For this report, the elastic constant C11, shear modulus, Debye temperature and elastic constant C13 of 9 crystals that contain aluminium were calculated with PET-OMat-S using UPET, and the results are collected in the following table.

\begin{tabular}{lrrrrr}
\hline
crystal & structure & C11 (GPa) & shear modulus (GPa) & elastic Debye temperature (K) & C13 (GPa) \\
\hline
Nb2Al3Pt & P6\_3/mmc & 285.2 & 98.14 & 459 & 94.84 \\
GaAlN2 & P3m1 & 351.6 & 117.50 & 743 & 80.83 \\
Al4HgAs4Se & R3m & 110.6 & 33.92 & 308 & 32.09 \\
TiAlWMo & P4mm & 267.0 & 78.45 & 385 & 137.44 \\
Sc4AlN5 & R-3m & 397.6 & 139.19 & 853 & 85.44 \\
Al2InAs2N & I-4m2 & 139.7 & 35.82 & 341 & 63.78 \\
Zn2AlAgS4 & I-42m & 90.1 & 26.80 & 317 & 55.47 \\
ScAlN2 & R-3m & 437.9 & 140.70 & 891 & 87.46 \\
Al4CuRh & P4/mmm & 182.5 & 44.82 & 410 & 89.74 \\
\hline
\end{tabular}

In most cases, the crystals with a higher shear modulus are also the ones whose Debye temperature is higher, so the two properties tend to rise together. One exception can be seen when comparing Al4HgAs4Se with Zn2AlAgS4. Although Al4HgAs4Se has the higher shear modulus (33.92 GPa against 26.80 GPa), its Debye temperature of 308 K is lower than that of Zn2AlAgS4, which is 317 K. Of all the crystals in the table, ScAlN2 has the highest Debye temperature at 891 K, while Al4HgAs4Se has the lowest Debye temperature at 308 K. If the table is split into the 4 crystals that contain nitrogen and the others, the mean Debye temperature is 707 K for the first group and 376 K for the second.